## Calculated Young's modulus, bulk modulus and density of crystals that contain tungsten

This table lists 14 crystals that contain tungsten together with their Young's modulus, bulk modulus and density, each computed with SevenNet-l3i5 as implemented in SevenNet.

| crystal | structure | Young's modulus (GPa) | bulk modulus (GPa) | density (g/cm³) |
|---|---|---|---|---|
| Ta2WN3 | R32 | 378.39 | 311 | 15.50 |
| AlW6Si | Pm-3 | 212.34 | 245 | 15.32 |
| HfWCN | P3m1 | 283.26 | 313 | 14.50 |
| CrW3B8 | P3m1 | 329.49 | 323 | 10.61 |
| W3Si5Ge | Cm | 250.86 | 219 | 10.07 |
| Ta2VWP4 | P3m1 | 272.10 | 215 | 9.90 |
| Nb2WCN2 | Pm | 209.98 | 273 | 9.75 |
| TaWMo2P4 | Pmm2 | 250.33 | 231 | 9.46 |
| LaWSb3 | Pbcm | 68.24 | 67 | 8.72 |
| HfWO5 | Cc | 135.11 | 97 | 8.24 |
| CrWSi4 | C2/m | 218.75 | 209 | 7.41 |
| WMo3Si8 | C2/m | 246.84 | 206 | 7.07 |
| Ti2VWSi4 | Pmm2 | 163.90 | 169 | 6.31 |
| WO3 | P6/mmm | 251.79 | 163 | 6.13 |

A higher density is, for the most part, accompanied by a higher bulk modulus. One exception is LaWSb3 relative to WMo3Si8. The density is 8.72 g/cm³ for LaWSb3 and 7.07 g/cm³ for WMo3Si8, but the bulk modulus of LaWSb3, 67 GPa, is lower than the 206 GPa of WMo3Si8. A further exception is found for Ta2WN3 and CrW3B8: Ta2WN3 has the higher density of the two (15.50 g/cm³ against 10.61 g/cm³), yet its bulk modulus (311 GPa) is lower than that of CrW3B8 (323 GPa).